Minimum direct gaps of crystals of two elements

The table below holds 9 crystals of two elements. Its columns give the minimum direct gaps. The values come from calculations with G0W0@PBE in VASP. The geometries come from an earlier relaxation with PBEsol. The mean atomic mass follows from the formula, not from the calculations.

\begin{tabular}{lrr}
\hline
crystal & mean atomic mass (u) & minimum direct gap (eV) \\
\hline
MgSe (rock salt) & 51.64 & 3.9 \\
HfO2 (P4\_2/nmc) & 70.16 & 6.3 \\
LiI (wurtzite) & 66.92 & 6.6 \\
MgS (rock salt) & 28.18 & 5.3 \\
LiI (rock salt) & 66.92 & 6.3 \\
BaO2 (I4/mmm) & 56.44 & 3.9 \\
MgO (rock salt) & 20.15 & 7.2 \\
Si5Ge3 (P3m1) & 44.79 & 1.2 \\
GeO2 (I4\_1/amd) & 34.88 & 5.2 \\
\hline
\end{tabular}

There is no clear tendency linking the minimum direct gap to the mean atomic mass here. MgO has the largest minimum direct gap here, 7.2 eV. Si5Ge3 has the smallest, 1.2 eV.